Phosphorus interstitials: defect formation energy, maximum atomic spin moment and gap between filled and empty levels

The table lists the defect formation energy, maximum atomic spin moment and gap between filled and empty levels of 7 phosphorus interstitials, calculated with r2SCAN in GPAW 26.7.0.

| crystal | crystal structure | defect | defect formation energy (eV) | max. spin moment of an atom (μB) | gap between filled and empty levels (eV) |
|---|---|---|---|---|---|
| BPO4 | I-4 | P interstitial, cell of 31 atoms | 5.4 | 0.324 | 1.899 |
| Na4HgP2 | R-3m | P interstitial, cell of 29 atoms | 1.2 | 0.164 | 0.578 |
| AlIn3P4 | P-43m | P interstitial, cell of 33 atoms | 3.1 | 0.208 | 0.495 |
| AlIn6As6P | Cm | P interstitial, cell of 29 atoms | 2.2 | 0.250 | 0.452 |
| AlInAsP | P3m1 | P interstitial, cell of 37 atoms | 2.8 | 0.176 | 0.209 |
| NaCdP | P6_3mc | P interstitial, cell of 25 atoms | 1.1 | 0.135 | 0.000 |
| NaSnP | P6_3mc | P interstitial, cell of 25 atoms | 1.7 | 0.159 | 0.000 |

The tendency is clear but not strict: a larger gap between filled and empty levels usually means a larger maximum atomic spin moment. The P interstitial in Na4HgP2 goes against this: its gap between filled and empty levels is larger than that of the P interstitial in AlIn6As6P (0.578 eV against 0.452 eV), yet its maximum atomic spin moment is smaller (0.164 μB against 0.250 μB). The 3 crystals that contain sodium have a mean gap between filled and empty levels of 0.193 eV, the others one of 0.764 eV.

Convention: defects are neutral, and the reference for added or removed atoms is the pure elements.